# Table of Poisson's ratio, elastic constant C33 and elastic constant C12 for crystals of four elements

The table below lists the Poisson's ratio, elastic constant C33 and elastic constant C12 of 11 crystals of four elements, all calculated with PBE in VASP.

```
crystal,Poisson's ratio,C33 (GPa),C12 (GPa)
Cs2Rb2PI (R-3m),0.30,8.72,7.1
CsCdIBr2 (P4/mmm),0.30,38.18,15.4
RbLiSO4 (P6_3),0.27,68.16,24.3
AlGaIn2Sb4 (R3m),0.27,81.71,26.5
Al4SbAs2P (P3m1),0.26,136.94,41.9
AlGaCu2O4 (P-3m1),0.31,486.11,76.3
Ti3NiPt2Ge3 (I-4m2),0.31,215.30,79.7
Fe2SnPbO6 (R3),0.33,160.94,103.7
ScAl2InO6 (P-3m1),0.29,295.83,135.7
ZrHfCN (P3m1),0.25,528.03,147.9
BaHfAl2O6 (P4/mmm),0.24,316.66,166.2
```

In general, the elastic constant C12 is higher where the elastic constant C33 is higher, with some exceptions. A case that does not fit is that of AlGaCu2O4 and Fe2SnPbO6. The elastic constant C33 is 486.11 GPa for AlGaCu2O4 and 160.94 GPa for Fe2SnPbO6, and the elastic constant C12 is 76.3 GPa and 103.7 GPa, so the crystal with the higher elastic constant C33 here has the lower elastic constant C12. The values of elastic constant C12 span the interval between Cs2Rb2PI, at 7.1 GPa, and BaHfAl2O6, at 166.2 GPa.